### Crystals that contain aluminium: elastic constant C12, shear modulus, elastic constant C33 and maximum zone-centre phonon frequency without LO shift

The table lists the elastic constant C12, shear modulus, elastic constant C33 and maximum zone-centre phonon frequency without LO shift of 12 crystals that contain aluminium. All values were calculated with MACE-MPA-0 in MACE 0.3.16.

| crystal | structure | C12 (GPa) | shear modulus (GPa) | C33 (GPa) | max. phonon at Γ, no LO shift (cm⁻¹) |
|---|---|---|---|---|---|
| LaLuAl2O6 | P4/mmm | 133.5 | 123.1 | 347 | 803 |
| La2AlGaO6 | P4/mmm | 132.8 | 108.5 | 321 | 649 |
| LaLuScAlO6 | R3 | 101.2 | 62.1 | 169 | 642 |
| Y2ScAlN4 | R-3m | 123.2 | 112.1 | 413 | 620 |
| ScZn4AlO7 | P6_3/mmc | 122.5 | 55.6 | 261 | 601 |
| TaAlWC | R3m | 117.5 | 56.2 | 304 | 513 |
| ZrTaAlC | P-6m2 | 96.6 | 89.0 | 247 | 508 |
| Al2Tl2CoAu | R-3m | 21.8 | 23.2 | 65 | 333 |
| AlGa5BiAs5 | P3m1 | 44.5 | 25.4 | 114 | 327 |
| Al4GaSb5 | R3m | 36.2 | 25.3 | 98 | 284 |
| Al6Sb2As3P | P3m1 | 49.4 | 32.6 | 99 | 269 |
| AlInBi2 | R-3m | 28.4 | 11.6 | 46 | 174 |

As a rule, a higher elastic constant C33 comes with a higher shear modulus here, with some exceptions. ScZn4AlO7 and LaLuScAlO6 are an exception. ScZn4AlO7 has a higher elastic constant C33 than LaLuScAlO6 (261 GPa and 169 GPa), but a lower shear modulus (55.6 GPa and 62.1 GPa).

Another exception is TaAlWC compared with ZrTaAlC. Its elastic constant C33 is higher, 304 GPa against 247 GPa. Its shear modulus, at 56.2 GPa, is nonetheless lower than that of ZrTaAlC, at 89.0 GPa. By shear modulus, LaLuAl2O6 comes out on top with 123.1 GPa and AlInBi2 at the bottom with 11.6 GPa.